# Maximum atomic spin moment and band gap of crystals that contain manganese

We calculated the maximum atomic spin moment and band gap of 9 crystals that contain manganese with optB86b-vdW, using VASP 6.6.1. The results are listed below. Before the calculations, each structure was relaxed using r2SCAN. The mean atomic mass is not a calculated result. It follows directly from the formula.

<table>
<tr><th>crystal</th><th>structure</th><th>mean atomic mass (u)</th><th>max. spin moment of an atom (μB)</th><th>band gap (eV)</th></tr>
<tr><td>MnRu</td><td>Imma</td><td>78</td><td>3.075</td><td>0.00</td></tr>
<tr><td>Sr4MnPdO6</td><td>C2/m</td><td>51</td><td>3.137</td><td>0.00</td></tr>
<tr><td>Na2MnO3</td><td>C2/m</td><td>25</td><td>2.742</td><td>1.29</td></tr>
<tr><td>MnSO4</td><td>Cmcm</td><td>25</td><td>4.532</td><td>1.32</td></tr>
<tr><td>MnH4Br2O2</td><td>C2/m</td><td>28</td><td>4.436</td><td>1.58</td></tr>
<tr><td>MnH4BrClO2</td><td>Cm</td><td>23</td><td>4.447</td><td>1.66</td></tr>
<tr><td>Mn2CdReGe2</td><td>Cccm</td><td>92</td><td>2.895</td><td>0.00</td></tr>
<tr><td>Mn3Cd2Re3Ge4</td><td>Cmmm</td><td>103</td><td>2.807</td><td>0.00</td></tr>
<tr><td>MnH4Cl2O2</td><td>C2/m</td><td>18</td><td>4.458</td><td>1.65</td></tr>
</table>

The band gap and the mean atomic mass tend to move in opposite directions: a larger band gap usually comes with a lower mean atomic mass. MnH4Br2O2 and Na2MnO3 run counter to this tendency. The band gap of MnH4Br2O2 (1.58 eV) exceeds that of Na2MnO3 (1.29 eV), whereas the mean atomic mass of MnH4Br2O2 (28 u) is higher than that of Na2MnO3 (25 u). Averaged over the 6 crystals that contain oxygen, the band gap is 1.25 eV. For the rest it is 0.00 eV.